The table lists the density and maximum zone-centre phonon frequency without LO shift of 9 crystals of space group Pmn2_1 that contain oxygen, calculated with PET-MAD-S 1.6 in UPET.

```
crystal  density (g/cm³)  max. phonon at Γ, no LO shift (cm⁻¹)
TiWO5              5.651                                   993
HfWO5              7.375                                   983
WSnO5              6.494                                   965
HfMoO5             5.882                                   960
TiWO4              7.591                                   713
NbMoO4             6.146                                   686
TiNbO4             5.115                                   684
TaNbO4             7.941                                   658
Li3BiO4            5.122                                   644
```

Density and maximum zone-centre phonon frequency without LO shift show no systematic correlation here. The highest maximum zone-centre phonon frequency without LO shift is found for TiWO5, the lowest maximum zone-centre phonon frequency without LO shift for Li3BiO4.